Screening of crystals that contain aluminium: mean nearest-neighbour distance, effective hole mass, minimum optical phonon frequency and refractive index

This table reports calculated mean nearest-neighbour distance, effective hole mass, minimum optical phonon frequency and refractive index for 6 crystals that contain aluminium. All values come from PBE calculations performed in VASP.

```
crystal	structure	mean nearest-neighbour distance (Å)	hole mass (mₑ)	min. optical phonon at Γ (cm⁻¹)	long-wavelength refractive index
AlCuS2	I-42d	2.2916	0.7	79	2.567
LaYAl2O6	P-3m1	1.9595	1.8	98	1.985
Al2InN3	Cmc2_1	1.9502	0.6	126	2.354
YScAl2O6	R32	1.9491	0.9	-186	2.108
AlN	P6_3/mmc	1.9123	0.5	202	2.160
NbAlSi2O8	I-4m2	1.6938	1.9	-78	2.108
```

AlN shows the highest minimum optical phonon frequency in the set, 202 cm⁻¹, while the lowest minimum optical phonon frequency, -186 cm⁻¹, is found for YScAl2O6. In the majority of cases, the crystals of larger effective hole mass are those of lower minimum optical phonon frequency. One departure from the trend concerns LaYAl2O6 and AlCuS2. With 1.8 mₑ against 0.7 mₑ, LaYAl2O6 has the larger effective hole mass, but its minimum optical phonon frequency (98 cm⁻¹) is higher than that of AlCuS2 (79 cm⁻¹). A negative frequency in the phonon table should be read as an imaginary frequency. It signifies that the structure is unstable in this form.